Calculated effective electron mass and volume per atom of crystals of space group C2

Runs with r2SCAN in VASP 6.6.1 give the effective electron mass and volume per atom of 11 crystals of space group C2 shown below. Calculations like these leave open whether each crystal can actually be made. Some are purely hypothetical.

| crystal | electron mass (mₑ) | volume per atom (Å³) |
|---|---|---|
| AlGaCu2Te2Se2 | 0.12 | 24.50 |
| Al8Ga2SbAs5P4 | 0.39 | 22.43 |
| HfSnTe2Se2 | 0.54 | 36.81 |
| Rb3NaH4 | 0.53 | 23.53 |
| CaAlInTe2S2 | 0.76 | 31.21 |
| MgCu2GeSe2S2 | 0.16 | 20.84 |
| Sc2In2N3F3 | 0.40 | 13.62 |
| Al3GaAg4S8 | 0.23 | 21.24 |
| AlGa3In2Sb2As4 | 0.03 | 26.65 |
| Mg2CdHg3Te6 | 0.07 | 34.87 |
| Sn2SeS3 | 0.35 | 29.83 |

Knowing the volume per atom of a crystal here says little about its effective electron mass. Averaged over the 4 crystals that contain tellurium, the volume per atom is 31.85 Å³. The others average 22.59 Å³. Of all entries, Sc2In2N3F3 shows the smallest volume per atom, 13.62 Å³, and HfSnTe2Se2 the largest volume per atom, 36.81 Å³.